Listed below are 6 point defects in crystals that contain lutetium. For each, the defect formation energy, outward shift of the neighbours and maximum shift of a host atom were obtained by calculation with PET-OMat-S+D3(BJ) in UPET.

| crystal | crystal structure | defect | defect formation energy (eV) | mean outward shift of neighbours (Å) | max. shift of a host atom (Å) |
|---|---|---|---|---|---|
| LuTaO4 | P2/c | Lu vacancy, cell of 23 atoms | 14.2 | 0.25 | 0.8 |
| LuScAlInO6 | R3 | In-on-Al antisite, cell of 40 atoms | 3.9 | 0.18 | 0.2 |
| KLuF4 | R-3m | K-on-Lu antisite, cell of 24 atoms | 12.3 | 0.29 | 0.4 |
| SrLuCuS3 | Cmcm | Cu vacancy, cell of 35 atoms | 0.4 | 0.04 | 0.1 |
| LuHS | P4/nmm | H vacancy, cell of 23 atoms | 1.4 | 0.00 | 0.1 |
| RbLuSO | R3m | Lu vacancy, cell of 27 atoms | 8.4 | 0.58 | 0.6 |

Crystals with a higher defect formation energy tend to have a larger maximum shift of a host atom as well. The tendency does not hold for the K-on-Lu antisite in KLuF4 and the Lu vacancy in RbLuSO. With a defect formation energy of 12.3 eV, the K-on-Lu antisite in KLuF4 exceeds the Lu vacancy in RbLuSO (8.4 eV), but the maximum shift of a host atom of the K-on-Lu antisite in KLuF4, 0.4 Å, is smaller than that of the Lu vacancy in RbLuSO, 0.6 Å. The 3 crystals that contain sulfur have a mean defect formation energy of 3.4 eV. For the remaining crystals the mean is 10.1 eV. With respect to the defect formation energy, the extremes are the Lu vacancy in LuTaO4 at 14.2 eV and the Cu vacancy in SrLuCuS3 at 0.4 eV.